### Formation energies for a set of crystals that contain germanium

Calculations with PBE in SIESTA 5.4.2 gave the formation energies of 9 crystals that contain germanium, which are listed here. No calculation is involved in the mean atomic mass, which is determined by the formula.

```json
[
  {"crystal": "Pt5RuSiGe2 (Pm)", "mean atomic mass (u)": 138.87, "formation energy (eV/atom)": -0.3301},
  {"crystal": "WGe (P2_13)", "mean atomic mass (u)": 128.24, "formation energy (eV/atom)": 0.1909},
  {"crystal": "ZrTaGe2 (Pmmm)", "mean atomic mass (u)": 104.36, "formation energy (eV/atom)": -0.3031},
  {"crystal": "WMoSi2Ge2 (Cmmm)", "mean atomic mass (u)": 80.20, "formation energy (eV/atom)": -0.1597},
  {"crystal": "Ti2PdRuGe4 (Pm)", "mean atomic mass (u)": 74.22, "formation energy (eV/atom)": -0.3226},
  {"crystal": "HfNbGe2O8 (C222)", "mean atomic mass (u)": 45.39, "formation energy (eV/atom)": -2.1753},
  {"crystal": "GeSnO4 (P2_1/c)", "mean atomic mass (u)": 42.56, "formation energy (eV/atom)": -1.4557},
  {"crystal": "Ti6CrGeC4 (P-6m2)", "mean atomic mass (u)": 38.32, "formation energy (eV/atom)": -0.7245},
  {"crystal": "Si2GeC (Cm)", "mean atomic mass (u)": 35.20, "formation energy (eV/atom)": 0.2411}
]
```

Sorting by the mean atomic mass does not bring the formation energy into any recognizable order. The formation energy ranges from -2.1753 eV/atom for HfNbGe2O8 to 0.2411 eV/atom for Si2GeC. Crystals that contain silicon, 3 in number, average a formation energy of -0.0829 eV/atom. The rest average -0.7984 eV/atom.